We calculated the defect formation energy and density of states near the Fermi level of 9 point defects in crystals that contain carbon with PBEsol in GPAW. The results are collected in the table.

```
crystal     crystal structure                                             defect  defect formation energy (eV)  DOS within 0.4 eV of the Fermi level (states/eV per atom)
Si5Ge6C                  P3m1  Ge-on-Si antisite (site 5 of 5), cell of 36 atoms                           0.1                                                        0.1
Si4Ge4SnC                  Cm         Si vacancy (site 3 of 4), cell of 29 atoms                           1.0                                                        0.2
Ge7C                     C2/m                        C vacancy, cell of 31 atoms                          −1.2                                                        0.2
ZrHfC2                   R-3m                        C vacancy, cell of 27 atoms                           1.3                                                        0.2
Hf3C2N                 I4/mmm                        C vacancy, cell of 29 atoms                           1.5                                                        0.2
TiTa2C3                I4/mmm                       Ta vacancy, cell of 29 atoms                           5.7                                                        0.3
ZrTaC2                   R-3m                       Ta vacancy, cell of 27 atoms                           6.9                                                        0.3
Ta3NbSi4C8              I-4m2         Ta vacancy (site 2 of 2), cell of 31 atoms                           3.2                                                        0.3
V2AlC                P6_3/mmc                 C-on-Al antisite, cell of 32 atoms                           4.2                                                        0.6
```

As a tendency, the density of states near the Fermi level is higher for the crystals with a higher defect formation energy. The Ta vacancy in ZrTaC2 and the C-on-Al antisite in V2AlC run against this tendency. The defect formation energy is 6.9 eV for the Ta vacancy in ZrTaC2 and 4.2 eV for the C-on-Al antisite in V2AlC, but the density of states near the Fermi level of the Ta vacancy in ZrTaC2, 0.3 states/eV per atom, is lower than that of the C-on-Al antisite in V2AlC, 0.6 states/eV per atom. Of the crystals in the table, 3 contain tantalum. Their mean defect formation energy is 5.3 eV, while the others average 1.2 eV. The Ta vacancy in ZrTaC2 shows the highest defect formation energy in the table, 6.9 eV, while the C vacancy in Ge7C shows the lowest, −1.2 eV. Only neutral defects are considered, and their energies assume exchange of atoms with the pure elements.